Crystals with the Heusler structure and their Fermi velocity, volume per atom and product of resistivity and mean free path

Here are 14 crystals with the Heusler structure. The columns show Fermi velocity, volume per atom and product of resistivity and mean free path. These are calculated values. The method is r2SCAN, and the program is the unnamed code.

```
crystal,mean Fermi velocity (×10⁵ m/s),volume per atom (Å³),resistivity × mean free path (×10⁻¹⁶ Ω m²)
AlGaNi2,7.42,11.801,7.20
Al2NiRh,5.02,12.611,7.47
AlCuRu2,3.70,12.969,5.27
TaAlNi2,3.74,13.068,12.01
HfAlNi2,3.95,13.786,9.67
Al2PtIr,5.35,13.956,8.13
AlRu2Mo,2.56,14.049,10.69
ZrAlNi2,3.48,14.073,9.61
TaCuRu2,2.95,14.158,6.59
RuWGe2,3.63,14.412,6.37
ScInCu2,6.39,16.091,13.37
TaW2Mo,8.09,16.246,8.78
ZrNbMo2,5.43,17.502,5.36
Hf2AlCu,3.09,17.656,27.66
```

Hf2AlCu has the largest volume per atom in the table, at 17.656 Å³. AlGaNi2 has the smallest, at 11.801 Å³. The volume per atom and the product of resistivity and mean free path show no clear relation in this table. 5 of the crystals contain nickel. Their mean volume per atom is 13.068 Å³. For the others it is 15.227 Å³. Compare ZrNbMo2 with Hf2AlCu. The volume per atom is almost equal, 17.502 Å³ against 17.656 Å³. The product of resistivity and mean free path is not: 5.36 ×10⁻¹⁶ Ω m² against 27.66 ×10⁻¹⁶ Ω m².